Crystals that contain calcium: computed band gap, density, formation energy and volume per atom

For 13 crystals that contain calcium, the band gap, density, formation energy and volume per atom were calculated with WC using SIESTA, and the results are collected in the following table.

\begin{tabular}{lrrrr}
\hline
crystal & band gap (eV) & density (g/cm³) & formation energy (eV/atom) & volume per atom (Å³) \\
\hline
CaHfO2F2 (R3m) & 4.5 & 6.62 & -3.7673 & 12.06 \\
SrCaTi2O6 (P4mm) & 1.8 & 4.54 & -3.3470 & 11.69 \\
Ca2Pb (antifluorite) & 1.0 & 4.48 & -0.5615 & 35.53 \\
Ca2Pt3O8 (R-3m) & 0.9 & 7.69 & -1.5423 & 13.17 \\
SrCaPt3O8 (R3m) & 0.7 & 7.84 & -1.5180 & 13.70 \\
Ca2NbSnO6 (I4/m) & 0.0 & 4.95 & -2.6718 & 13.00 \\
CaCuS2 (P4/mmm) & 0.0 & 3.61 & -1.1520 & 19.28 \\
CaSn (Cmcm) & 0.0 & 4.46 & -0.7366 & 29.56 \\
CaSi (Cmcm) & 0.0 & 2.45 & -0.6367 & 23.11 \\
Ca3SiTe (P-6m2) & 0.0 & 3.12 & -0.8440 & 29.35 \\
Ca2LiRuO6 (I4/m) & 0.0 & 4.31 & -2.0318 & 10.95 \\
BaCaNb2O6 (P4/mmm) & 0.0 & 5.81 & -3.0973 & 13.13 \\
Ca2LaPC (P4mm) & 0.0 & 3.54 & -0.4997 & 24.62 \\
\hline
\end{tabular}

Among these crystals, the highest formation energy belongs to Ca2LaPC (-0.4997 eV/atom) and the lowest formation energy to CaHfO2F2 (-3.7673 eV/atom). In most cases, a crystal with a larger volume per atom also has a higher formation energy. An exception to the tendency is found in CaHfO2F2 and Ca2LiRuO6, where the volume per atom is larger for CaHfO2F2 (12.06 Å³ versus 10.95 Å³) while the formation energy of CaHfO2F2 is lower (-3.7673 eV/atom versus -2.0318 eV/atom).

With WC, calculated band gaps tend to fall below the measured values.